**Calculated ionisation energy, band gap and electron affinity of films that contain selenium**

We start from a table of 16 films that contain selenium. For each one it gives the ionisation energy, band gap and electron affinity, as calculated with PBE in SIESTA 5.4.2. The crystal structures used here had been relaxed beforehand with PBEsol.

| crystal | crystal structure | film | ionisation energy (eV) | band gap (eV) | electron affinity (eV) |
|---|---|---|---|---|---|
| Zn4CdSe5(100) | I-4m2 | 6.1 Å | 5.57 | 2.0 | 3.593 |
| HgCdSe2(11-20) | P3m1 | 8.7 Å | 5.53 | 1.4 | 4.134 |
| InCuSe2(110) | I-42d | 4.1 Å | 5.32 | 1.5 | 3.865 |
| Ga2Se3(010) | Cc | 17.5 Å | 5.26 | 1.4 | 3.897 |
| Zn5TeSe3S(010) | Imm2 | 8.0 Å | 5.16 | 1.9 | 3.294 |
| ZnSe2(110) | Pa-3 | 6.6 Å | 5.01 | 0.8 | 4.170 |
| Ge4Te2SeS(010) | Cm | 10.0 Å | 4.67 | 0.7 | 3.996 |
| Pb3TeSe2(010) | P2_1/m | 8.8 Å | 4.62 | 1.0 | 3.602 |
| Bi2SeO2(101) | I4/mmm | 11.1 Å | 4.50 | 1.4 | 3.140 |
| Pb5SeS4(11-20) | R-3m | 8.4 Å | 4.49 | 1.2 | 3.254 |
| SnSe(110) | rock salt | 8.4 Å | 4.49 | 0.7 | 3.790 |
| HgPb3Te3Se(010) | Amm2 | 18.2 Å | 4.48 | 0.6 | 3.889 |
| Pb2SeS(11-20) | R-3m | 8.5 Å | 4.47 | 1.2 | 3.286 |
| Pb3Te2Se(001) | Immm | 20.1 Å | 4.43 | 0.2 | 4.263 |
| SnPb4Se5(100) | I4/mmm | 8.6 Å | 4.33 | 0.8 | 3.506 |
| Pb6SeS5(010) | C2/m | 12.6 Å | 4.31 | 1.0 | 3.304 |

If we order the crystals by ionisation energy, the band gap mostly increases along the list as well. Not every pair follows this. Although Ge4Te2SeS(010) has a higher ionisation energy than Pb2SeS(11-20) (4.67 eV against 4.47 eV), its band gap is smaller (0.7 eV against 1.2 eV). The trend also fails for ZnSe2(110) and Pb5SeS4(11-20): ZnSe2(110) has the higher ionisation energy of the two (5.01 eV against 4.49 eV), but its band gap is smaller, 0.8 eV compared with 1.2 eV for Pb5SeS4(11-20). Of the crystals in the table, 3 contain zinc. Their mean band gap is 1.6 eV, compared with 1.0 eV for all the others. The ionisation energy is 4.47 eV for Pb2SeS(11-20) and 4.43 eV for Pb3Te2Se(001), nearly the same. The band gap, however, is 1.2 eV for the first and 0.2 eV for the second.